## Calculated maximum atomic spin moment and density of states near the Fermi level of point defects in crystals that contain tellurium

The table below lists the maximum atomic spin moment and density of states near the Fermi level of 7 point defects in crystals that contain tellurium, all calculated with rev-vdW-DF2 in VASP 6.6.1.

| crystal | crystal structure | defect | max. spin moment of an atom (μB) | DOS within 0.4 eV of the Fermi level (states/eV per atom) |
|---|---|---|---|---|
| NbWTe2Se2 | P3m1 | 25% V | 0.9 | 0.459 |
| TiMoTe2S2 | P-6m2 | Te-on-Ti antisite, cell of 24 atoms | 0.0 | 0.503 |
| Cr2SiTe6 | P-3m1 | 12.5% Al | 2.7 | 0.547 |
| HfVTe4 | P2/m | Bi-doped, cell of 24 atoms | 1.4 | 0.554 |
| VMoTe3Se | P3m1 | Sb-doped, cell of 24 atoms | 0.8 | 0.581 |
| CrTe2 | P-3m1 | Cr vacancy, cell of 26 atoms | 2.7 | 0.646 |
| VFeTe4 | P-6m2 | Fe vacancy, cell of 23 atoms | 0.8 | 0.715 |

Comparing the maximum atomic spin moment and the density of states near the Fermi level column, we find no clear trend between them. Averaged over the 3 crystals that contain vanadium, the density of states near the Fermi level is 0.617 states/eV per atom, against 0.539 states/eV per atom for the remaining crystals.